### Sheets that contain sulfur: effective hole mass and minimum direct gap

The table below lists the effective hole mass and minimum direct gap of 6 sheets that contain sulfur, all calculated with optB88-vdW in CP2K. All calculations start from crystal structures relaxed with PBE+D3(BJ).

| crystal | form | hole mass (mₑ) | minimum direct gap (eV) |
|---|---|---|---|
| Bi2Sb2Te4SeS | 2 layers | 0.420 | 0.5 |
| W2Se3S | single layer | 0.464 | 1.7 |
| WMo2Se4S2 | single layer | 0.599 | 1.6 |
| Sn5Se3S7 | 2 layers | 0.416 | 0.9 |
| ZrHf2S6 | 2 layers | 0.268 | 1.2 |
| PtS2 | single layer | 1.842 | 1.9 |

As a rule of thumb, the effective hole mass tends to be larger where the minimum direct gap is larger. There are exceptions. ZrHf2S6 goes against this: its minimum direct gap is larger than that of Bi2Sb2Te4SeS (1.2 eV against 0.5 eV), yet its effective hole mass is smaller (0.268 mₑ against 0.420 mₑ). The minimum direct gap ranges from 0.5 eV for Bi2Sb2Te4SeS up to 1.9 eV for PtS2.